Calculations were carried out with UPET 0.3.1 at the PET-OMAD-S level for 8 crystals that contain selenium. The density and volume per atom obtained are listed below. The mean atomic mass is not a result of the calculations but follows directly from the chemical formula.

```
crystal            density (g/cm³)  volume per atom (Å³)  mean atomic mass (u)
KSeCN (Pbcm)                 2.704                 22.12                 36.02
Na2Ag2TeSe (P4mm)            5.617                 23.07                 78.05
Mg5SeS4 (R3m)                2.350                 23.23                 32.87
Na2Bi2SeS3 (Imm2)            5.598                 23.69                 79.89
GaInTl2Se4 (P2/m)            7.510                 25.13                113.65
La3YSe4 (Pm-3m)              6.492                 26.27                102.69
Pb4SeS3 (Pm-3m)              7.885                 26.43                125.49
Cd3Te2Se (Cm)                5.790                 32.09                111.90
```

Of all entries, Pb4SeS3 has the highest density and Mg5SeS4 the lowest, with 7.885 g/cm³ and 2.350 g/cm³ respectively. The density and the mean atomic mass are found to rise together in most cases. Not every pair fits. For Na2Ag2TeSe the density is 5.617 g/cm³ and the mean atomic mass is 78.05 u. For Na2Bi2SeS3 they are 5.598 g/cm³ and 79.89 u. The mean atomic mass of Na2Ag2TeSe is lower, although its density is higher.